## Crystals that contain hafnium compared by mean nearest-neighbour distance and formation energy

In this section we look at 21 crystals that contain hafnium, whose mean nearest-neighbour distance and formation energy were calculated with r2SCAN in VASP and are given in the table below. The mean atomic mass listed in the table follows from the formula of each crystal and does not depend on the calculations.

| crystal | mean atomic mass (u) | mean nearest-neighbour distance (Å) | formation energy (eV/atom) |
|---|---|---|---|
| HfAu (CsCl type) | 187.73 | 2.923 | −0.447 |
| Zr3Hf3AlGe (R-3) | 113.59 | 2.801 | −0.268 |
| Hf2SiGe (C2/m) | 114.42 | 2.695 | −0.470 |
| HfSiSe (P4/nmm) | 95.18 | 2.679 | −1.103 |
| Zr3HfSi4Se4 (I4mm) | 73.37 | 2.673 | −1.179 |
| Zr3HfS8 (Cmmm) | 59.05 | 2.667 | −1.496 |
| Hf2AlRu3 (P-3m1) | 114.53 | 2.656 | −0.880 |
| Zr3HfSe8 (C222) | 90.33 | 2.653 | −1.427 |
| ZrHf2C3 (P2_1/m) | 80.71 | 2.322 | −1.141 |
| Hf4TaNb2C7 (Cm) | 83.20 | 2.258 | −1.010 |
| ZrHf2Pb3O9 (P4/mmm) | 80.92 | 2.232 | −2.787 |
| HfPbO3 (Amm2) | 86.74 | 2.101 | −2.855 |
| HfCdO3 (R-3) | 67.78 | 2.078 | −2.840 |
| Hf3WO8 (P2/m) | 70.61 | 2.050 | −3.309 |
| ZrHfH4 (R-3m) | 45.62 | 2.042 | −0.585 |
| HfTaO4 (P-42_1m) | 70.57 | 2.036 | −3.287 |
| HfWO4 (Pmmm) | 71.05 | 2.028 | −2.788 |
| ZrHfNb2O8 (P2) | 48.63 | 2.002 | −3.246 |
| Hf2TiGeO8 (P2) | 50.46 | 1.928 | −3.198 |
| Hf2Si3N5 (I4/mmm) | 51.13 | 1.887 | −0.677 |
| ZrHfTiSiO8 (I-4) | 39.47 | 1.816 | −3.511 |

We can see a general tendency here: where the formation energy is higher, the mean nearest-neighbour distance is mostly larger as well. ZrHfH4 is one case that doesn't fit. Its formation energy of −0.585 eV/atom is higher than the −1.496 eV/atom of Zr3HfS8. Its mean nearest-neighbour distance of 2.042 Å is smaller than the 2.667 Å of Zr3HfS8.